Computed density and mean nearest-neighbour distance for a set of crystals of space group Pmm2

Calculations with PET-MAD-S 1.6, carried out in UPET 0.3.1, gave the density and mean nearest-neighbour distance of 11 crystals of space group Pmm2 shown in the table. The values of mean atomic mass were taken from the formulas and were not part of the computed results.

```json
[
  {"crystal": "Ag3Pd3Sn2", "mean atomic mass (u)": 110.0, "density (g/cm³)": 10.56, "mean nearest-neighbour distance (Å)": 2.823},
  {"crystal": "KYPt2Sb2", "mean atomic mass (u)": 126.9, "density (g/cm³)": 8.74, "mean nearest-neighbour distance (Å)": 2.800},
  {"crystal": "CuAu3", "mean atomic mass (u)": 163.6, "density (g/cm³)": 16.55, "mean nearest-neighbour distance (Å)": 2.791},
  {"crystal": "ZnCdTe2", "mean atomic mass (u)": 108.2, "density (g/cm³)": 5.67, "mean nearest-neighbour distance (Å)": 2.716},
  {"crystal": "GaIn3Sb3As", "mean atomic mass (u)": 106.8, "density (g/cm³)": 5.59, "mean nearest-neighbour distance (Å)": 2.714},
  {"crystal": "Cd4TeSe3", "mean atomic mass (u)": 101.8, "density (g/cm³)": 5.56, "mean nearest-neighbour distance (Å)": 2.683},
  {"crystal": "GeSn", "mean atomic mass (u)": 95.7, "density (g/cm³)": 5.46, "mean nearest-neighbour distance (Å)": 2.630},
  {"crystal": "Be2Cd4Te5Se", "mean atomic mass (u)": 98.7, "density (g/cm³)": 5.55, "mean nearest-neighbour distance (Å)": 2.622},
  {"crystal": "HfTi3Si4", "mean atomic mass (u)": 54.3, "density (g/cm³)": 5.84, "mean nearest-neighbour distance (Å)": 2.599},
  {"crystal": "Ti2TaVSi4", "mean atomic mass (u)": 55.0, "density (g/cm³)": 6.29, "mean nearest-neighbour distance (Å)": 2.543},
  {"crystal": "HfWO5", "mean atomic mass (u)": 63.2, "density (g/cm³)": 7.44, "mean nearest-neighbour distance (Å)": 1.879}
]
```

The largest mean nearest-neighbour distance in the set belonged to Ag3Pd3Sn2, at 2.823 Å, while HfWO5 had the smallest mean nearest-neighbour distance, at 1.879 Å. On the whole, the mean atomic mass and the mean nearest-neighbour distance rose together: crystals whose mean atomic mass was higher mostly also had a larger mean nearest-neighbour distance.

Compared with Ag3Pd3Sn2, CuAu3 had a higher mean atomic mass (163.6 u against 110.0 u) but a smaller mean nearest-neighbour distance (2.791 Å against 2.823 Å), contrary to the trend. Another exception concerned HfWO5 and HfTi3Si4. The mean atomic mass of HfWO5, 63.2 u, was higher than the 54.3 u of HfTi3Si4, whereas its mean nearest-neighbour distance, 1.879 Å, was smaller than the 2.599 Å found for HfTi3Si4.